**Results for crystals that contain lead: formation energy, mean nearest-neighbour distance and density**

The table lists formation energy, mean nearest-neighbour distance and density for 9 crystals that contain lead. We compute all values with PBEsol in GPAW.

```
crystal             formation energy (eV/atom)  mean nearest-neighbour distance (Å)  density (g/cm³)
Ta6SnPb (Pm-3)                            0.07                               2.7025            15.87
GePb6C5 (R3)                              1.33                               2.3217             9.50
Pb4TeSe3 (Cmmm)                          −0.48                               3.0573             8.39
SnPb2TeSe2 (Immm)                        −0.43                               3.0275             7.78
Si3SnPbC3 (P3m1)                          0.42                               2.0332             5.87
Cd4Pb2Se3S3 (P3m1)                       −0.48                               2.6096             5.67
ScPb2PS6 (Fm-3m)                         −0.47                               2.4622             5.53
Si2Ge4SnPb (Fmm2)                         0.15                               2.5035             5.49
Si3Ge4Pb (P-4m2)                          0.13                               2.4546             5.13
```

Averaged over the 3 crystals that contain germanium, the formation energy is 0.54 eV/atom, against −0.23 eV/atom for the rest. The table shows the mean nearest-neighbour distance mostly running against the formation energy: higher formation energy, smaller mean nearest-neighbour distance. Compare Ta6SnPb with ScPb2PS6: the formation energy of Ta6SnPb is higher (0.07 eV/atom against −0.47 eV/atom), and still its mean nearest-neighbour distance is larger, at 2.7025 Å against 2.4622 Å.